The table lists the band gap, mean nearest-neighbour distance and density of 11 crystals of three elements, calculated with rVV10 in Quantum ESPRESSO 7.5.

```
crystal	structure	band gap (eV)	mean nearest-neighbour distance (Å)	density (g/cm³)
ScCuS2	I-42d	1.107	2.3802	3.3
ZrNCl	Pmmn	1.851	2.3187	3.9
Na2PtH6	Fm-3m	3.379	1.8628	4.3
CdCO3	R-3c	2.501	1.5055	4.8
In2AsP	P-4m2	0.000	2.6165	5.0
GeSnSe2	Pmn2_1	0.505	2.7163	5.4
ReSnS4	P-6m2	0.000	2.5317	5.8
In2AsP	P4/mmm	0.000	2.8420	6.0
MoTeS	P3m1	0.000	2.5876	6.3
GeBi4Te7	P-3m1	0.352	3.1229	7.2
Re2Te3S	P3m1	0.000	2.6469	8.9
```

Crystals with a higher density mostly have a smaller band gap. One exception is GeBi4Te7 against In2AsP (P-4m2): GeBi4Te7 has the higher density (7.2 g/cm³ against 5.0 g/cm³), yet its band gap is larger (0.352 eV against 0.000 eV). The 3 crystals that contain tellurium have a mean band gap of 0.117 eV. The others average 1.168 eV.